What follows is a table of minimum direct gap and effective hole mass for 8 crystals that contain titanium, all of it calculated with optB88-vdW in VASP 6.6.1. All structures were first relaxed with PBE, and the calculations start from those.

\begin{tabular}{lrrr}
\hline
crystal & structure & minimum direct gap (eV) & hole mass (mₑ) \\
\hline
TiSnPb2O6 & Pmm2 & 1.9 & 0.6 \\
Ti2Pt2SiGe & R3m & 1.2 & 0.7 \\
Ba2TiSnO6 & P4/mmm & 2.0 & 1.2 \\
Ca2TiSnO6 & P4/mmm & 2.4 & 1.2 \\
Ba3Ti2SnO9 & P4/mmm & 2.0 & 1.2 \\
Ti2Ge3SnO9 & P4/mmm & 2.2 & 1.4 \\
Li2TiWO6 & R3 & 3.0 & 1.9 \\
ZrTi3O8 & P-4m2 & 2.2 & 2.1 \\
\hline
\end{tabular}

I see a general tendency for the effective hole mass to be larger when the minimum direct gap is larger. It is a tendency, not a law. The rule does not hold for Ca2TiSnO6 compared with Ti2Ge3SnO9. Its minimum direct gap is larger (2.4 eV versus 2.2 eV), but its effective hole mass is smaller (1.2 mₑ versus 1.4 mₑ). The 5 crystals that contain tin average 1.1 mₑ in effective hole mass. The remaining ones average 1.6 mₑ.